**Comparison of density of states near the Fermi level and mean nearest-neighbour distance across crystals that contain calcium**

For 19 crystals that contain calcium, the density of states near the Fermi level and mean nearest-neighbour distance were calculated with optB88-vdW, using CP2K, and the results are collected in the following table. The column of mean atomic masses was derived from the formulas, not from the calculations.

```json
[
  {"crystal": "CaCdAu2 (Heusler)", "DOS within 0.2 eV of the Fermi level (states/eV per atom)": 0.389, "mean nearest-neighbour distance (Å)": 3.033, "mean atomic mass (u)": 137},
  {"crystal": "CaLa2Hf (P-3m1)", "DOS within 0.2 eV of the Fermi level (states/eV per atom)": 1.254, "mean nearest-neighbour distance (Å)": 3.442, "mean atomic mass (u)": 124},
  {"crystal": "CaTl (CsCl type)", "DOS within 0.2 eV of the Fermi level (states/eV per atom)": 0.494, "mean nearest-neighbour distance (Å)": 3.345, "mean atomic mass (u)": 122},
  {"crystal": "CaHg (CsCl type)", "DOS within 0.2 eV of the Fermi level (states/eV per atom)": 0.620, "mean nearest-neighbour distance (Å)": 3.268, "mean atomic mass (u)": 120},
  {"crystal": "CaLa2Zr (P-3m1)", "DOS within 0.2 eV of the Fermi level (states/eV per atom)": 1.239, "mean nearest-neighbour distance (Å)": 3.451, "mean atomic mass (u)": 102},
  {"crystal": "CaPt2P2 (I4/mmm)", "DOS within 0.2 eV of the Fermi level (states/eV per atom)": 0.378, "mean nearest-neighbour distance (Å)": 2.532, "mean atomic mass (u)": 98},
  {"crystal": "CaLa2Ti (P-3m1)", "DOS within 0.2 eV of the Fermi level (states/eV per atom)": 1.503, "mean nearest-neighbour distance (Å)": 3.339, "mean atomic mass (u)": 91},
  {"crystal": "CaCdPd2 (Heusler)", "DOS within 0.2 eV of the Fermi level (states/eV per atom)": 0.438, "mean nearest-neighbour distance (Å)": 2.931, "mean atomic mass (u)": 91},
  {"crystal": "CaLa2Sc (P-3m1)", "DOS within 0.2 eV of the Fermi level (states/eV per atom)": 1.372, "mean nearest-neighbour distance (Å)": 3.500, "mean atomic mass (u)": 91},
  {"crystal": "CaSiTe3 (R3m)", "DOS within 0.2 eV of the Fermi level (states/eV per atom)": 0.758, "mean nearest-neighbour distance (Å)": 2.938, "mean atomic mass (u)": 90},
  {"crystal": "CaSn (Cmcm)", "DOS within 0.2 eV of the Fermi level (states/eV per atom)": 0.504, "mean nearest-neighbour distance (Å)": 3.125, "mean atomic mass (u)": 79},
  {"crystal": "CaCd (CsCl type)", "DOS within 0.2 eV of the Fermi level (states/eV per atom)": 0.677, "mean nearest-neighbour distance (Å)": 3.303, "mean atomic mass (u)": 76},
  {"crystal": "CaPd (CsCl type)", "DOS within 0.2 eV of the Fermi level (states/eV per atom)": 0.394, "mean nearest-neighbour distance (Å)": 3.043, "mean atomic mass (u)": 73},
  {"crystal": "CaPd2P2 (I4/mmm)", "DOS within 0.2 eV of the Fermi level (states/eV per atom)": 0.380, "mean nearest-neighbour distance (Å)": 2.499, "mean atomic mass (u)": 63},
  {"crystal": "CaGe2 (I4/mmm)", "DOS within 0.2 eV of the Fermi level (states/eV per atom)": 0.505, "mean nearest-neighbour distance (Å)": 2.572, "mean atomic mass (u)": 62},
  {"crystal": "CaGa2 (P6_3/mmc)", "DOS within 0.2 eV of the Fermi level (states/eV per atom)": 0.135, "mean nearest-neighbour distance (Å)": 2.793, "mean atomic mass (u)": 60},
  {"crystal": "CaSi (Cmcm)", "DOS within 0.2 eV of the Fermi level (states/eV per atom)": 0.415, "mean nearest-neighbour distance (Å)": 2.766, "mean atomic mass (u)": 34},
  {"crystal": "CaSi2 (I4/mmm)", "DOS within 0.2 eV of the Fermi level (states/eV per atom)": 0.415, "mean nearest-neighbour distance (Å)": 2.447, "mean atomic mass (u)": 32},
  {"crystal": "CaAl2 (cubic Laves)", "DOS within 0.2 eV of the Fermi level (states/eV per atom)": 0.476, "mean nearest-neighbour distance (Å)": 2.996, "mean atomic mass (u)": 31}
]
```

- Crystals with a higher density of states near the Fermi level are generally found to have a larger mean nearest-neighbour distance as well, although the trend is not followed in every case.
- An exception to this is found in CaGe2 and CaPd. The density of states near the Fermi level of CaGe2 is higher (0.505 states/eV per atom against 0.394 states/eV per atom), yet its mean nearest-neighbour distance is smaller, at 2.572 Å compared with 3.043 Å.
- Likewise, the tendency is not followed by CaSiTe3 and CaTl. For CaSiTe3, a density of states near the Fermi level of 0.758 states/eV per atom is found, against 0.494 states/eV per atom for CaTl, while the mean nearest-neighbour distance of CaSiTe3 (2.938 Å) is smaller than that of CaTl (3.345 Å).
- Along CaLa2Ti 1.503 states/eV per atom, CaLa2Zr 1.239 states/eV per atom, CaLa2Hf 1.254 states/eV per atom, where one element moves down its group while the rest is kept fixed, the density of states near the Fermi level rises at some steps and falls at others.